**Densities of states near the Fermi level in crystals that contain silver**

Here we compare 9 crystals that contain silver. We calculate their densities of states near the Fermi level with PBE+SOC, using Elk. All structures here are relaxed beforehand with PBEsol. The mean atomic mass does not come from the calculations. It follows from the formula.

\begin{tabular}{lrr}
\hline
crystal & mean atomic mass (u) & DOS within 0.2 eV of the Fermi level (states/eV per atom) \\
\hline
LuInAg2 (Heusler) & 126.38 & 0.3 \\
LaAg (CsCl type) & 123.39 & 1.1 \\
Zn2AgAu (Heusler) & 108.90 & 0.2 \\
AgPbB (P6\_3/mmc) & 108.63 & 0.2 \\
ScAg (CsCl type) & 76.41 & 0.8 \\
MgAg (CsCl type) & 66.09 & 0.3 \\
LiAg (CsCl type) & 57.41 & 0.3 \\
AgSiB (P6\_3/mmc) & 48.92 & 0.1 \\
Li3Ag (Fm-3m) & 32.17 & 0.4 \\
\hline
\end{tabular}

We see no clear link between the density of states near the Fermi level and the mean atomic mass here. The density of states near the Fermi level is highest for LaAg and lowest for AgSiB: 1.1 states/eV per atom against 0.1 states/eV per atom.